### Maximum atomic spin moment, density of states near the Fermi level and Fermi velocity of crystals that contain nickel

The table below gives calculated values of the maximum atomic spin moment, density of states near the Fermi level and Fermi velocity for 13 crystals that contain nickel. All calculations used PBE as implemented in VASP. All calculations were performed on structures relaxed beforehand with PBEsol.

```
crystal            max. spin moment of an atom (μB)  DOS within 0.2 eV of the Fermi level (states/eV per atom)  mean Fermi velocity (×10⁵ m/s)
NiCu2Pt (Cm)                                    0.2                                                       0.88                             2.8
BeCoNiGe (F-43m)                                0.6                                                       0.58                             4.0
Ni2Pt (Immm)                                    0.7                                                       1.46                             2.7
Ni2Pd (P-3m1)                                   0.7                                                       1.62                             2.6
NiPt2 (CdI2 type)                               0.8                                                       1.45                             3.5
CrNi3 (I4/mmm)                                  1.3                                                       0.94                             2.5
Co2NiPt (Cmmm)                                  1.7                                                       1.08                             3.2
CoNi2Ru (F-43m)                                 1.7                                                       1.50                             1.7
CoNiPt (Imm2)                                   1.8                                                       0.94                             3.2
FeCo2Ni (Pmmm)                                  2.5                                                       1.10                             2.6
FeNi (C2/m)                                     2.5                                                       0.90                             2.7
MnFeNiPt (Pmmm)                                 2.7                                                       1.13                             2.9
Mn2NiPt (Cmmm)                                  3.6                                                       0.59                             4.1
```

In the present data, Fermi velocity and maximum atomic spin moment vary largely independently of each other. At 3.6 μB, the maximum atomic spin moment of Mn2NiPt is the largest in the table. That of NiCu2Pt, 0.2 μB, is the smallest. Separating the 3 crystals that contain iron from the rest gives mean maximum atomic spin moments of 2.6 μB and 1.3 μB, respectively.